The following table gives calculated mean nearest-neighbour distance and surface energy for 10 films with (11-20) faces. The calculations used MACE-MPA-0 as implemented in MACE.

| crystal | crystal structure | film | mean nearest-neighbour distance (Å) | surface energy (J/m²) |
|---|---|---|---|---|
| Cd3TeS2(11-20) | P-3m1 | 4.0 Å | 2.531 | 0.1 |
| Cd2AsBr(11-20) | P3m1 | 4.2 Å | 2.813 | 0.2 |
| MgZn3Se2S2(11-20) | P3m1 | 9.8 Å | 2.385 | 0.3 |
| InAgAu3(11-20) | P3m1 | 4.6 Å | 2.802 | 0.6 |
| KNbS2(11-20) | P6_3/mmc | 3.4 Å | 2.606 | 0.7 |
| Mg2SeS(11-20) | R-3m | 5.6 Å | 2.599 | 0.8 |
| Mg2ZnCdO4(11-20) | P3m1 | 8.3 Å | 1.981 | 1.0 |
| Y2SO2(11-20) | P-3m1 | 5.6 Å | 2.318 | 1.2 |
| Co2NiSi6(11-20) | P-3m1 | 7.6 Å | 2.298 | 1.5 |
| MoN(11-20) | WC type | 5.7 Å | 2.060 | 2.0 |

Crystals with a higher surface energy generally have a smaller mean nearest-neighbour distance. Take InAgAu3(11-20) and Cd3TeS2(11-20). The surface energy of InAgAu3(11-20) is higher, 0.6 J/m² against 0.1 J/m², but its mean nearest-neighbour distance, 2.802 Å, is larger than that of Cd3TeS2(11-20), 2.531 Å. Of all entries, the largest mean nearest-neighbour distance belongs to Cd2AsBr(11-20) (2.813 Å) and the smallest mean nearest-neighbour distance to Mg2ZnCdO4(11-20) (1.981 Å).